## Table of mean nearest-neighbour distance and surface energy for films that contain gallium

Here 16 films that contain gallium are compared by their mean nearest-neighbour distance and surface energy, each value calculated with MACE-MPA-0 as implemented in MACE.

| crystal | crystal structure | film | mean nearest-neighbour distance (Å) | surface energy (J/m²) |
|---|---|---|---|---|
| Al2GaN3(100) | Cmc2_1 | 9.4 Å | 1.87 | 2.07 |
| AlGa2N3(11-20) | P3m1 | 9.5 Å | 1.89 | 1.73 |
| Li3AlGa2O6(100) | C2/m | 4.2 Å | 1.92 | 1.93 |
| LiGaO2(11-20) | R-3m | 8.7 Å | 1.97 | 1.42 |
| AlGa4P2N3(11-20) | R3m | 5.1 Å | 2.02 | 0.77 |
| LaGaO3(001) | Pnma | 8.3 Å | 2.04 | 1.02 |
| AlGa2AsP2(11-20) | P3m1 | 3.9 Å | 2.34 | 0.65 |
| Al2GaAsP2(11-20) | P3m1 | 7.8 Å | 2.36 | 0.71 |
| Ga3AsP2(11-20) | P3m1 | 7.9 Å | 2.37 | 0.65 |
| GaAs(110) | zinc blende | 4.1 Å | 2.44 | 0.53 |
| GaAlAs2(010) | Cm | 4.0 Å | 2.44 | 0.56 |
| AlGaInAs3(11-20) | P3m1 | 8.3 Å | 2.49 | 0.50 |
| ThGaSi(100) | I-4m2 | 8.3 Å | 2.66 | 1.16 |
| Al2GaInSb4(010) | Cm | 8.8 Å | 2.69 | 0.45 |
| AlGaInSb3(010) | Cm | 13.3 Å | 2.70 | 0.42 |
| GaInBiI(10-10) | P6_3mc | 8.8 Å | 2.94 | 0.10 |

Reading down the column, Al2GaN3(100) has the highest surface energy, 2.07 J/m², and GaInBiI(10-10) the lowest, 0.10 J/m². If the rows are compared pairwise, the one with the higher surface energy usually has the smaller mean nearest-neighbour distance.

ThGaSi(100) runs against this trend. Its surface energy is higher than that of AlGa2AsP2(11-20) (1.16 J/m² against 0.65 J/m²), yet its mean nearest-neighbour distance is larger (2.66 Å against 2.34 Å). Splitting the table helps. For the 3 crystals that contain nitrogen, the mean surface energy is 1.52 J/m², and for the remaining ones it is 0.78 J/m².